The formation energies of 14 crystals that contain aluminium follow. They were calculated with VASP 6.6.1, using PBEsol. The mean atomic mass is not a calculated result. It follows from the formula.

| crystal | structure | mean atomic mass (u) | formation energy (eV/atom) |
|---|---|---|---|
| YAlGe | Cmcm | 63 | -0.73 |
| AlRh | R-3m | 65 | -0.71 |
| AlInSe3 | P6_3/mmc | 76 | -0.55 |
| AlAgTeS | P1 | 74 | -0.49 |
| TiAlAu2 | Heusler | 117 | -0.48 |
| Al3In3P2N4 | Cm | 45 | -0.44 |
| Al5Ga3In4As6P6 | P1 | 60 | -0.33 |
| AlTlPt4P3I3 | P3m1 | 124 | -0.29 |
| AlGa4B3As4N4 | P3m1 | 43 | -0.24 |
| AlGa4BAs6 | Cm | 64 | -0.19 |
| Al3Ga4InSb4As4 | Pm | 79 | -0.19 |
| Cr2AlAs | P2_1 | 51 | -0.08 |
| Al4BiSb3 | Pmm2 | 85 | -0.06 |
| NaAlPb | P4/nmm | 86 | -0.04 |

In this table the formation energy and the mean atomic mass show no clear relation. Crystals that contain arsenic: 5 entries, mean formation energy -0.21 eV/atom. All others: mean formation energy -0.42 eV/atom.